Table of change in volume per atom and distance to the site's neighbours for point defects in crystals that contain potassium

The change in volume per atom and distance to the site's neighbours of 11 point defects in crystals that contain potassium were calculated with MACE-MPA-0, using MACE, and are given in the table.

| crystal | crystal structure | defect | change in volume (%) | mean distance to neighbours (Å) |
|---|---|---|---|---|
| KAs4ClO6 | P6/mmm | Bi-doped, cell of 36 atoms | 9.15 | 2.203 |
| KAg2SbS4 | I-42m | Cd-doped, cell of 32 atoms | 0.99 | 2.620 |
| K2Te | antifluorite | I-doped, cell of 24 atoms | 0.97 | 3.769 |
| Rb2KCrF6 | Fm-3m | Co-doped, cell of 40 atoms | 0.84 | 1.986 |
| K4HgP2 | R-3m | 6.25% Ba, +0.8% biaxial strain in the (0001) plane | 0.83 | 3.583 |
| KYS2 | R-3m | Cl-doped, cell of 52 atoms | 0.10 | 2.949 |
| K2Sb4S7 | C2/c | Si-doped, cell of 26 atoms | -0.10 | 2.157 |
| KIO4 | I4_1/a | Se-doped, cell of 24 atoms | -0.94 | 1.685 |
| KAgMo2C2 | P-6m2 | Pt-doped, cell of 24 atoms | -1.01 | 3.015 |
| K3LiGe4 | Pnma | Sr-doped, cell of 32 atoms | -1.29 | 3.834 |
| KBa2AsBr2 | P-6m2 | Sr-doped, cell of 24 atoms | -1.37 | 3.421 |

Here change in volume per atom says little about distance to the site's neighbours. With change in volume per atom at 0.84 % for Co-doped Rb2KCrF6 and 0.83 % for K4HgP2 with 6.25% Ba, distance to the site's neighbours still separates them: 1.986 Å and 3.583 Å.